Below are the density and lattice parameter a of 13 crystals with the fcc structure. None of these numbers are measured. They come from BLYP calculations done in VASP.

| crystal | density (g/cm³) | a (Å) |
|---|---|---|
| Li | 0.6 | 4.306 |
| Cs | 1.8 | 7.915 |
| Be | 1.9 | 3.161 |
| Al | 2.6 | 4.115 |
| Ba | 3.4 | 6.467 |
| Ti | 4.5 | 4.140 |
| Ge | 5.5 | 4.437 |
| Se | 5.7 | 4.513 |
| La | 5.8 | 5.430 |
| Cr | 7.0 | 3.662 |
| Bi | 10.0 | 5.177 |
| Ru | 11.5 | 3.875 |
| W | 17.8 | 4.091 |

Comparing the lattice parameter a with the density across the table, no obvious trend shows up. The density is highest for W, with 17.8 g/cm³, and lowest for Li, with 0.6 g/cm³.